The table lists the mean nearest-neighbour distance, band gap and density of 12 crystals of space group I-4 that contain phosphorus, calculated with r2SCAN in the unnamed plane-wave code.

```
crystal    mean nearest-neighbour distance (Å)  band gap (eV)  density (g/cm³)
MgCdPb2P4                               2.5684            0.3              5.2
MgCdSn2P4                               2.5311            1.3              4.1
MgCdGe2P4                               2.3884            1.8              3.8
Al5AsP4                                 2.3801            1.9              2.6
Cd2SiSnP4                               2.3700            1.6              4.4
Pt3P                                    2.3525            0.0             16.7
BeCdSn2P4                               2.3348            1.2              4.4
MgCdSi2P4                               2.3295            1.7              3.1
Fe3P                                    2.2785            0.0              7.2
Ni3P                                    2.2096            0.0              8.1
NbPS4                                   2.1595            0.0              2.7
LiZnPS4                                 2.1466            3.1              2.6
```

Density and band gap mostly run opposite: a higher density usually means a smaller band gap. Cd2SiSnP4 and NbPS4 go against this. Cd2SiSnP4 has the higher density (4.4 g/cm³ against 2.7 g/cm³), yet its band gap is larger: 1.6 eV against 0.0 eV. Along MgCdSi2P4 1.7 eV, MgCdGe2P4 1.8 eV, MgCdSn2P4 1.3 eV, MgCdPb2P4 0.3 eV, where one element is replaced by the next in its group, the band gap goes up and down.